# Density and mean nearest-neighbour distance of crystals of space group R32

This table reports calculated density and mean nearest-neighbour distance for 16 crystals of space group R32. The calculations were made with PBE in VASP 6.6.1.

| crystal | density (g/cm³) | mean nearest-neighbour distance (Å) |
|---|---|---|
| LiCuRu2O6 | 6.0 | 1.91 |
| Zr3O | 6.7 | 2.27 |
| SrGeO3 | 5.2 | 2.06 |
| LiTaO3 | 6.3 | 1.95 |
| LuYAl2O6 | 6.7 | 1.96 |
| Cs3Rb5Pb2Cl12 | 3.4 | 3.11 |
| Al3InO6 | 4.9 | 1.91 |
| AlInO3 | 5.8 | 1.99 |
| Li2NbBiO6 | 5.9 | 1.98 |
| BaSc2B2O7 | 2.8 | 1.63 |
| HgSiO3 | 8.3 | 1.92 |
| CaSc2NbO6 | 4.2 | 2.00 |
| Ba2Sc3Au3O8 | 7.2 | 2.10 |
| Zn5Ga | 6.7 | 2.62 |
| CaZrFe2O6 | 5.0 | 2.00 |
| LuYS3 | 4.8 | 2.69 |

Among these crystals, the density reaches its maximum of 8.3 g/cm³ for HgSiO3 and its minimum of 2.8 g/cm³ for BaSc2B2O7. No clear trend links the densities in the table to the mean nearest-neighbour distances.